Calculated effective electron mass, minimum direct gap and volume per atom for crystals that contain titanium

What follows is a table of effective electron mass, minimum direct gap and volume per atom for 11 crystals that contain titanium, computed with PW91 in VASP 6.6.1. The mean atomic mass is not a result of the calculations. It follows directly from the formula.

| crystal | mean atomic mass (u) | electron mass (mₑ) | minimum direct gap (eV) | volume per atom (Å³) |
|---|---|---|---|---|
| TiSnPb2O6 (Amm2) | 67.70 | 0.490 | 1.73 | 14.76 |
| TiNiGe (half-Heusler) | 59.73 | 0.918 | 1.31 | 15.19 |
| SrTiSnPbO6 (Pmmm) | 55.74 | 0.394 | 2.52 | 13.15 |
| Y2TiPbO6 (R32) | 52.89 | 2.478 | 1.71 | 15.22 |
| Y2TiSnO6 (R32) | 44.04 | 4.292 | 1.08 | 15.00 |
| SrY2TiO6 (R32) | 40.93 | 1.088 | 2.35 | 15.14 |
| TiCd2SiO6 (Fm-3m) | 39.68 | 0.200 | 0.51 | 10.48 |
| Y2TiGeO6 (R32) | 39.43 | 3.810 | 0.90 | 14.55 |
| SrTiO3 (cubic perovskite) | 36.70 | 0.568 | 2.12 | 12.23 |
| TiSiO4 (Cmmm) | 23.32 | 0.841 | 1.06 | 9.34 |
| TiSi3O8 (P2/m) | 21.68 | 1.107 | 1.17 | 8.67 |

There is a tendency for a higher mean atomic mass to go with a larger volume per atom. It is a tendency, not a strict rule. Compare TiSnPb2O6 with Y2TiPbO6: the mean atomic mass is 67.70 u for TiSnPb2O6 and 52.89 u for Y2TiPbO6, so TiSnPb2O6 has the higher mean atomic mass. Even so, its volume per atom of 14.76 Å³ is smaller than the 15.22 Å³ of Y2TiPbO6. Take Y2TiGeO6 14.55 Å³, Y2TiSnO6 15.00 Å³, Y2TiPbO6 15.22 Å³. Only one element is replaced each time, by the next one down the same group, and the volume per atom goes up at each step.